The table lists the lattice parameter a and maximum atomic spin moment of 11 crystals of space group Fm-3m that contain oxygen, calculated with PBE+U in VASP 6.6.1.

```
crystal,a (Å),max. spin moment of an atom (μB)
Sr2CrReO6,7.925,2.73
MnNi7O8,8.495,4.55
Ni6CuO8,8.379,1.75
Ca2GdBiO6,8.598,6.83
Mn6BiO8,9.856,4.40
Mn6CdO8,9.677,4.27
Eu2MgWO6,8.017,6.73
Sr2VCrO6,7.802,2.80
Eu2HfTiO6,8.076,6.72
Eu2TaAlO6,7.860,6.73
Ba2NiWO6,8.175,1.81
```

With 9.856 Å, Mn6BiO8 has the largest lattice parameter a in the table, while Sr2VCrO6 has the smallest, 7.802 Å. The values show no clear connection between maximum atomic spin moment and lattice parameter a. The mean lattice parameter a is 9.343 Å for the 3 crystals that contain manganese and 8.104 Å for all other crystals in the table.